This table collects our PBE results for the minimum direct gap and mean nearest-neighbour distance of 8 films with (100) faces. We run all calculations in VASP.

```
crystal         crystal structure    film  minimum direct gap (eV)  mean nearest-neighbour distance (Å)
Al2O3(100)                   C2/m   5.8 Å                      4.2                                1.799
LiC(100)                     Immm   7.3 Å                      3.6                                1.713
GaAlN2(100)                Pca2_1  13.7 Å                      2.2                                1.875
LaTaSi2O8(100)              I-4m2   3.5 Å                      1.7                                1.734
Mg2Zn3O5(100)                C2/m  10.2 Å                      1.6                                2.076
AlGa4P5(100)                  I-4  17.4 Å                      1.3                                2.380
WO3(100)                   P4/ncc  13.4 Å                      1.1                                1.812
Sc5AlN6(100)                 C2/m   6.7 Å                      0.5                                2.145
```

The minimum direct gap tends to fall as the mean nearest-neighbour distance rises: where the mean nearest-neighbour distance is larger, the minimum direct gap is mostly smaller. Mg2Zn3O5(100) and WO3(100) go against this tendency: Mg2Zn3O5(100) has the larger mean nearest-neighbour distance (2.076 Å against 1.812 Å), yet its minimum direct gap is larger, 1.6 eV against 1.1 eV. Al2O3(100) has the largest minimum direct gap in the table, 4.2 eV, and Sc5AlN6(100) has the smallest minimum direct gap, 0.5 eV. We find nearly the same mean nearest-neighbour distance for LiC(100) and LaTaSi2O8(100), 1.713 Å and 1.734 Å, while their values of minimum direct gap, 3.6 eV and 1.7 eV, differ clearly.